**Computed net spin moment per atom, degree of spin polarisation near the Fermi level and density of states near the Fermi level for a set of crystals of three elements**

Here you find 16 crystals of three elements with their net spin moment per atom, degree of spin polarisation near the Fermi level and density of states near the Fermi level, each calculated with PBE in GPAW 26.7.0.

```
crystal       structure  net moment per atom (μB)  degree of spin polarisation (%)  DOS within 0.2 eV of the Fermi level (states/eV per atom)
FeCO3              R-3c                       0.8                            100.0                                                      0.883
Cs2CuF6           Fm-3m                       0.1                            100.0                                                      0.604
Li2VSe2           P-4m2                       0.6                             99.2                                                      0.424
MnCoS      half-Heusler                       1.3                             97.8                                                      0.706
FeNiO2           P4/mmm                       1.5                             93.8                                                      0.934
CoNi2Pt            C2/m                       0.9                             72.4                                                      1.268
MnCoNi6          P4/mmm                       1.1                             68.0                                                      1.224
MnCuSe2            P3m1                       1.0                             58.0                                                      0.541
FeRh2Sb          I4/mmm                       0.8                             49.1                                                      0.720
Ga2Co3Ag3          Pmmm                       0.5                             48.6                                                      0.794
Mn3Zn2Tl         P4/mmm                       1.7                             37.7                                                      0.672
MnFePd6          P4/mmm                       1.1                             23.4                                                      0.728
MnCoRh6           P-6m2                       0.1                             20.1                                                      1.412
GaCo2Sn          P4/mmm                       0.3                             19.1                                                      0.433
NbCo6Mo          P4/mmm                       0.1                              8.3                                                      0.921
TiCrSb            P-62m                       0.7                              7.3                                                      0.884
```

This set of crystals shows no clear link between degree of spin polarisation near the Fermi level and density of states near the Fermi level. Split the table into the 3 crystals that contain nickel and the rest. The mean density of states near the Fermi level is 1.142 states/eV per atom in the first group and 0.748 states/eV per atom in the second. A similar degree of spin polarisation near the Fermi level does not guarantee a similar density of states near the Fermi level: FeCO3 and Li2VSe2 have 100.0 % and 99.2 %, but 0.883 states/eV per atom and 0.424 states/eV per atom.